Crystals that contain barium: computed volume per atom and formation energy

r2SCAN+SOC calculations with the unnamed plane-wave code were performed for 9 crystals that contain barium, and the resulting volume per atom and formation energy are given in the table.

```
crystal     structure  volume per atom (Å³)  formation energy (eV/atom)
BaNaP           P-62m                28.471                     -0.9814
BaLiP           P-62m                25.965                     -1.0330
BaZn        CsCl type                33.940                     -0.1557
BaGa3Cu          I4mm                21.267                     -0.3906
BaCaPb4          Pnma                33.828                     -0.5497
BaNa3Sr2P3       Amm2                26.386                     -0.9842
BaAg2Ge2       I4/mmm                22.973                     -0.3608
BaGa3Pt          I4mm                21.793                     -0.6954
BaAgP        P6_3/mmc                26.151                     -0.8890
```

A clear connection between volume per atom and formation energy cannot be established from these data. BaZn and BaCaPb4 have nearly the same volume per atom (33.940 Å³ and 33.828 Å³) but clearly different formation energies (-0.1557 eV/atom and -0.5497 eV/atom).